Computed density and volume per atom for crystals of two elements

We calculated the density and volume per atom of 10 crystals of two elements with MEAM as implemented in LAMMPS 22 Jul 2025, and the table that follows reports the values obtained. The mean atomic mass in the table is not a result of the calculations but follows directly from the chemical formula.

\begin{tabular}{lrrr}
\hline
crystal & mean atomic mass (u) & density (g/cm³) & volume per atom (Å³) \\
\hline
CuPt (P4mm) & 129.31 & 15.89 & 13.51 \\
Al3Ni2 (P-3m1) & 39.67 & 4.71 & 13.98 \\
CoCu (Amm2) & 61.24 & 8.81 & 11.54 \\
LiMg2 (P-6m2) & 18.52 & 1.42 & 21.71 \\
TiAl (P4/nmm) & 37.42 & 3.69 & 16.84 \\
Al5Ni (C2/m) & 32.27 & 3.60 & 14.90 \\
TiN (NiAs type) & 30.94 & 5.19 & 9.90 \\
TiPt (CsCl type) & 121.47 & 12.54 & 16.08 \\
Ni2Pt (P2\_1/m) & 104.16 & 13.88 & 12.46 \\
Nb4C3 (R3m) & 58.24 & 7.47 & 12.94 \\
\hline
\end{tabular}

The density of CuPt, 15.89 g/cm³, is the highest in the set, whereas that of LiMg2, 1.42 g/cm³, is the lowest. A general tendency emerges from the data, in that a higher density is usually found in crystals with a higher mean atomic mass. Not all crystals follow the trend, as TiAl and TiN show. The mean atomic mass is higher for TiAl (37.42 u versus 30.94 u), but the density of TiAl, 3.69 g/cm³, is lower than that of TiN, 5.19 g/cm³. The lower density of TiAl compared with TiN comes despite its heavier atoms. It follows from the volume per atom, which is 16.84 Å³ for TiAl and only 9.90 Å³ for TiN, and since density is mass over volume per atom, this is the whole explanation. For the 3 crystals that contain platinum, the mean density is 14.10 g/cm³, and for all other crystals in the table it is 4.98 g/cm³.